For 7 crystals of space group I-4m2 that contain tellurium, the lattice parameter a and band gap were calculated in CP2K at the PBE+D3(BJ) level and are listed below. Mean atomic mass in the table comes from the chemical formula, not from the calculations.

```
crystal      a (Å)  band gap (eV)  mean atomic mass (u)
Zn5TeSe2S2  4.0114          1.085                    68
ZnCd2Te3    4.5215          0.841                   112
Mg5TeSe2S2  4.2497          1.831                    47
Hg5TeSe2S2  4.3972          0.000                   135
Cd5TeSe2S2  4.3488          0.478                    91
Zn5TeSe4    4.0860          1.016                    77
LaAlTe3     4.4093          0.000                   110
```

Along the series Zn5TeSe2S2 1.085 eV, Cd5TeSe2S2 0.478 eV, Hg5TeSe2S2 0.000 eV, one element moves down its group and the band gap falls at each step. Crystals with a larger band gap mostly have a lower mean atomic mass, though not in every case. Against the tendency, ZnCd2Te3 shows a larger band gap than Cd5TeSe2S2 (0.841 eV vs. 0.478 eV), while its mean atomic mass is higher (112 u vs. 91 u).